Each row is one of 9 point defects in crystals that contain oxygen, and the columns give its gap between filled and empty levels and change in volume per atom as calculated with r2SCAN+rVV10 using VASP 6.6.1.

| crystal | crystal structure | defect | gap between filled and empty levels (eV) | change in volume (%) |
|---|---|---|---|---|
| Bi2TeO2 | I4/mmm | 25% Sb | 0.15 | -1.27 |
| Ba2H3NO6 | P-62m | Y-doped, cell of 24 atoms | 0.04 | -9.40 |
| MoO3 | Pnma | 25% Ag | 0.00 | 3.87 |
| CaO2 | C2/c | 25% Y | 0.00 | 1.61 |
| CeO2 | fluorite | P-doped, cell of 24 atoms | 0.00 | 5.24 |
| NiH2O2 | P-3m1 | Cu-doped, cell of 45 atoms | 0.00 | 0.11 |
| MgZnO2 | Cm | 25% La, −2% biaxial strain in the (10-10) plane | 0.00 | 8.71 |
| CsCuO | Cmcm | Pb-doped, cell of 36 atoms | 0.00 | 2.70 |
| ZrTi2Pb3O9 | Pmm2 | Sb-doped, cell of 30 atoms | 0.00 | -1.20 |

- Where the gap between filled and empty levels is larger, the change in volume per atom is usually smaller.
- Y-doped Ba2H3NO6 and Bi2TeO2 with 25% Sb break the rule: Bi2TeO2 with 25% Sb has a larger gap between filled and empty levels (0.15 eV against 0.04 eV) and still a larger change in volume per atom (-1.27 % against -9.40 %).
- The largest change in volume per atom in the table belongs to MgZnO2 with 25% La (8.71 %), the smallest to Y-doped Ba2H3NO6 (-9.40 %).